# Table of minimum direct gap and mean nearest-neighbour distance for crystals that contain silicon

We now look at 6 crystals that contain silicon. Their minimum direct gap and mean nearest-neighbour distance, as given below, come from PBE+U calculations carried out in SIESTA 5.4.2.

```
crystal    structure  minimum direct gap (eV)  mean nearest-neighbour distance (Å)
SiGeO4         F-43m                      3.6                                 1.65
ZrSi3O8         P3m1                      4.8                                 1.66
Mg2SiO4       spinel                      4.5                                 1.81
SiGeO4          Cmmm                      2.2                                 1.83
HfSi2SnO8       Immm                      1.9                                 1.87
ZrSiO4          Cmmm                      1.3                                 1.87
```

There is a general tendency for the minimum direct gap to be smaller in crystals whose mean nearest-neighbour distance is larger. An exception appears with ZrSi3O8 and SiGeO4 (F-43m). The minimum direct gap of ZrSi3O8 is larger (4.8 eV, against 3.6 eV for SiGeO4 (F-43m)), even though ZrSi3O8 has the larger mean nearest-neighbour distance (1.66 Å, against 1.65 Å).